Results for crystals of space group P-43m: bulk modulus and transverse speed of sound

The table lists bulk modulus and transverse speed of sound for 10 crystals of space group P-43m. We compute all values with PET-OMAD-S in UPET 0.3.1.

```
crystal      bulk modulus (GPa)  transverse speed of sound (km/s)
Cd3HgTe4                     40                               1.4
Cu4BrCl3                     61                               1.5
Cd3HgSe4                     51                               1.5
Mg4AgAu3Sb4                  68                               1.6
ZnCd3Se4                     54                               1.8
LuY3Ni4Sb4                   97                               2.7
InB3P4                      125                               4.3
InB3N4                      270                               5.4
GaB3N4                      307                               7.0
AlB3N4                      304                               8.1
```

The transverse speed of sound is highest for AlB3N4 (8.1 km/s) and lowest for Cd3HgTe4 (1.4 km/s). The table shows the bulk modulus mostly following the transverse speed of sound: higher transverse speed of sound, higher bulk modulus. Not every pair follows the pattern. For ZnCd3Se4 and Cu4BrCl3, the transverse speeds of sound are 1.8 km/s and 1.5 km/s, so ZnCd3Se4 has the higher transverse speed of sound, yet the bulk moduli are 54 GPa and 61 GPa, and the bulk modulus of ZnCd3Se4 is the lower one. Averaged over the 3 crystals that contain nitrogen, the transverse speed of sound is 6.8 km/s, against 2.1 km/s for the rest.